Electron affinity, minimum direct gap, surface energy and ionisation energy, films that contain aluminium

The electron affinity, minimum direct gap, surface energy and ionisation energy of 8 films that contain aluminium were calculated with PBEsol, using GPAW 26.7.0, and are given in the table.

| crystal | crystal structure | film | electron affinity (eV) | minimum direct gap (eV) | surface energy (J/m²) | ionisation energy (eV) |
|---|---|---|---|---|---|---|
| ScAlN2(11-20) | P3m1 | 10.0 Å | 2.083 | 2.3 | 1.6 | 4.3 |
| GaAlN2(11-20) | P3m1 | 9.4 Å | 3.539 | 2.4 | 2.3 | 5.9 |
| AlWN2(11-20) | P3m1 | 5.9 Å | 3.566 | 0.4 | 1.5 | 3.9 |
| AlGaSbAs(11-20) | R3m | 4.2 Å | 3.752 | 1.5 | 0.5 | 5.2 |
| Al2SbAs(11-20) | P3m1 | 12.5 Å | 4.005 | 1.1 | 0.6 | 5.0 |
| Al2BSbAs2(100) | Imm2 | 7.8 Å | 4.586 | 0.7 | 0.8 | 5.3 |
| AlGa2As3(010) | Imm2 | 6.0 Å | 5.049 | 0.7 | 0.7 | 5.2 |
| Al5InAs6(010) | Cm | 6.1 Å | 5.073 | 0.4 | 0.8 | 5.3 |

GaAlN2(11-20) and AlWN2(11-20) have nearly equal electron affinity (3.539 eV, 3.566 eV) but clearly different minimum direct gap (2.4 eV, 0.4 eV). On the whole, minimum direct gap runs against electron affinity: the larger the electron affinity, the smaller the minimum direct gap, with exceptions. Compare Al2SbAs(11-20) and AlWN2(11-20). Al2SbAs(11-20) has a larger electron affinity (4.005 eV vs 3.566 eV), but its minimum direct gap is larger: 1.1 eV vs 0.4 eV. The 3 crystals that contain nitrogen have a mean minimum direct gap of 1.7 eV, the rest 0.9 eV.